Maximum atomic spin moments of crystals that contain oxygen

For 10 crystals that contain oxygen, the maximum atomic spin moments given below were calculated with PBE, using Quantum ESPRESSO. The mean atomic mass is not a result of the calculations. It follows from the chemical formula.

| crystal | structure | mean atomic mass (u) | max. spin moment of an atom (μB) |
|---|---|---|---|
| Ti3TaO8 | C222 | 38 | 0.13 |
| Cr2MoO9 | P4/mmm | 29 | 0.25 |
| NiAg2O2 | R-3m | 61 | 0.49 |
| SrCu3Ru4O12 | Im-3 | 44 | 0.54 |
| LiLaVO4 | P4/nmm | 37 | 0.55 |
| Ba2Ti2Co2As4O | I4/mmm | 73 | 0.57 |
| TaFeGe2O6 | Fm-3m | 48 | 0.85 |
| Sr3Fe2NiO6 | P4/mmm | 44 | 2.82 |
| GaFeO3 | R32 | 35 | 3.80 |
| Ta2Mn2O7 | Fd-3m | 53 | 4.26 |

The mean atomic mass does not vary in any consistent way with the maximum atomic spin moment among these crystals.